**Table of mean nearest-neighbour distance, density of states near the Fermi level and work function for films with (0001) faces that contain gold**

The mean nearest-neighbour distance, density of states near the Fermi level and work function shown for these 19 films with (0001) faces that contain gold come from PBEsol calculations run in VASP.

| crystal | crystal structure | film | mean nearest-neighbour distance (Å) | DOS within 0.2 eV of the Fermi level (states/eV per atom) | work function (eV) |
|---|---|---|---|---|---|
| InAu3O2(0001) | R-3m | 10.1 Å | 2.08 | 0.0 | 4.7 |
| AgAu2(0001) | – | 14 Å, Au at the surface | 2.86 | 0.3 | 5.1 |
| Cu3Au2(0001) | – | 10 Å, Au at the surface | 2.51 | 0.3 | 5.0 |
| Au(0001) | P6_3/mmc | 12.0 Å | 2.87 | 0.3 | 5.4 |
| Mg3Au(0001) | P6_3/mmc | 8.5 Å | 2.74 | 0.4 | 3.3 |
| LiAu2Hg(0001) | – | 7 Å, Au at the surface | 2.77 | 0.4 | 4.4 |
| LiAgAu(0001) | – | 14 Å, Li at the surface | 2.74 | 0.4 | 3.7 |
| AlGaInAu2(0001) | – | 13 Å, Al at the surface | 2.61 | 0.4 | 4.2 |
| Mg2InAu(0001) | – | 8 Å, In at the surface | 2.74 | 0.4 | 3.9 |
| Ga2InAu2(0001) | P6_3/mmc | 19.3 Å | 2.63 | 0.4 | 4.2 |
| Mg2AuHg(0001) | – | 8 Å, Hg at the surface | 2.74 | 0.4 | 4.3 |
| GaInAu2Ge(0001) | – | 13 Å, Ge at the surface | 2.62 | 0.4 | 4.3 |
| AgAuPd(0001) | – | 14 Å, Pd at the surface | 2.80 | 0.5 | 5.3 |
| Mg2AgAu(0001) | – | 8 Å, Ag at the surface | 2.67 | 0.5 | 4.0 |
| GaInAu2Sn(0001) | – | 13 Å, Sn at the surface | 2.71 | 0.6 | 4.2 |
| In2Ni2Au(0001) | – | 10 Å, Au at the surface | 2.53 | 0.6 | 4.7 |
| La2Al3Au3(0001) | – | 9 Å, Au at the surface | 2.80 | 0.6 | 3.6 |
| NiAgAu(0001) | – | 14 Å, Ni at the surface | 2.70 | 1.3 | 4.9 |
| Ni3Au2(0001) | – | 10 Å, Au at the surface | 2.44 | 1.3 | 5.1 |

Au(0001) has the largest mean nearest-neighbour distance in the table (2.87 Å). The smallest belongs to InAu3O2(0001) (2.08 Å). The density of states near the Fermi level does not follow the mean nearest-neighbour distance in any clear way here. A near match in mean nearest-neighbour distance (2.71 Å for GaInAu2Sn(0001), 2.70 Å for NiAgAu(0001)) comes with a clear gap in density of states near the Fermi level (0.6 states/eV per atom against 1.3 states/eV per atom).